## Minimum direct gaps of crystals that contain germanium

The values of minimum direct gaps shown here for 13 crystals that contain germanium were obtained from calculations with HSE06, run in VASP. Before these calculations, all structures were relaxed with rev-vdW-DF2. The mean atomic mass in the table comes from the formula of each crystal rather than from the calculations.

| crystal | mean atomic mass (u) | minimum direct gap (eV) |
|---|---|---|
| GeBi2Te4 (R-3m) | 143.00 | 0.860 |
| YGe2SbSe5 (P3m1) | 83.42 | 1.050 |
| ScGeBiTe4 (R3m) | 119.57 | 1.116 |
| GeSiO3 (R-3) | 29.74 | 4.872 |
| GeTe (R3m) | 100.11 | 0.993 |
| GeSnSb4Te8 (R-3m) | 121.37 | 0.380 |
| GeO (Pnma) | 44.31 | 2.415 |
| Ge3SnBr8 (P-6m2) | 81.32 | 2.912 |
| GeF2 (rutile) | 36.88 | 4.186 |
| Ge2BiSbTe5 (P3m1) | 123.78 | 0.706 |
| MgTi2GeO6 (R3) | 28.87 | 3.034 |
| Y2Ge2O5 (P-3m1) | 44.79 | 1.651 |
| GeBiSbTe4 (R3m) | 130.54 | 0.667 |

In most pairs of crystals, the one with the larger minimum direct gap has the lower mean atomic mass. The comparison of GeBi2Te4 with GeSnSb4Te8 runs against the tendency: the minimum direct gap of GeBi2Te4 is larger (0.860 eV against 0.380 eV), whereas its mean atomic mass is higher (143.00 u against 121.37 u). In minimum direct gap, the table spans from GeSnSb4Te8, at 0.380 eV, up to GeSiO3, at 4.872 eV.